For this comparison I took 9 crystals of space group P-3m1 and calculated their elastic constant C13 and net spin moment per atom with PBE, using the unnamed code.

| crystal | C13 (GPa) | net moment per atom (μB) |
|---|---|---|
| NiCu3Pt2 | 116.71 | 0.0 |
| Cs4PtRhF12 | 8.31 | 0.1 |
| Cs4PtIrF12 | 8.70 | 0.1 |
| Cs4PtRuF12 | 8.66 | 0.1 |
| Ba3ZrRu2O9 | 105.19 | 0.3 |
| BaEuSi4 | 33.97 | 1.1 |
| Mn3CdTe4 | 39.15 | 1.6 |
| Fe3Co2Ni | 103.33 | 2.1 |
| Mn2Pd | 37.71 | 2.5 |

NiCu3Pt2 has the highest elastic constant C13 here (116.71 GPa), while Cs4PtRhF12 sits at the other end with 8.31 GPa. In this table I find no clear connection between the elastic constant C13 and the net spin moment per atom. Nearly equal elastic constants C13 need not mean similar net spin moments per atom. Ba3ZrRu2O9 has 105.19 GPa and 0.3 μB, Fe3Co2Ni has 103.33 GPa and 2.1 μB.